### Computed maximum zone-centre phonon frequency without LO shift, elastic constant C12 and band gap for crystals with the half-Heusler structure

The table below lists the maximum zone-centre phonon frequency without LO shift, elastic constant C12 and band gap of 7 crystals with the half-Heusler structure. I calculated all values with r2SCAN in VASP.

| crystal | max. phonon at Γ, no LO shift (cm⁻¹) | C12 (GPa) | band gap (eV) |
|---|---|---|---|
| NiRuSi | 290 | 199.7 | 0.00 |
| InNiBi | 141 | 53.1 | 0.00 |
| InNiSb | 159 | 65.4 | 0.00 |
| LaPtSb | 152 | 58.2 | 0.31 |
| YPtSb | 184 | 73.0 | 0.44 |
| ScPtSb | 230 | 90.9 | 0.76 |
| HfNF | 558 | 102.3 | 4.41 |

In this table NiRuSi has the highest elastic constant C12, 199.7 GPa, and InNiBi the lowest, 53.1 GPa. Crystals with a higher maximum zone-centre phonon frequency without LO shift mostly have a higher elastic constant C12 as well. One counterexample is HfNF compared with NiRuSi. Its maximum zone-centre phonon frequency without LO shift is higher (558 cm⁻¹ versus 290 cm⁻¹), while its elastic constant C12 is lower (102.3 GPa versus 199.7 GPa).